### Crystals of space group P-43m that contain sulfur and their calculated Grüneisen parameter and entropy at 298 K

For 9 crystals of space group P-43m that contain sulfur, we calculated the Grüneisen parameter and entropy at 298 K with PET-OMAD-S, using UPET 0.3.1. The results are collected in the table below.

| crystal | Grüneisen parameter at 300 K | entropy at 298 K (J/(K·mol of atoms)) |
|---|---|---|
| Cd4SeS3 | 0.441 | 38.28 |
| Cd4TeS3 | 0.507 | 39.13 |
| MgZn3S4 | 0.671 | 28.77 |
| Zn4S3O | 0.759 | 28.05 |
| Be4Se3S | 0.817 | 20.26 |
| Be4TeS3 | 0.843 | 18.58 |
| Zn4Te3S | 0.903 | 38.42 |
| Na7LiS4 | 1.421 | 31.32 |
| K7NaS4 | 1.473 | 39.40 |

The values of the Grüneisen parameter span a range between Cd4SeS3, at 0.441, and K7NaS4, at 1.473. Within this table, the Grüneisen parameter and the entropy at 298 K show no clear relation.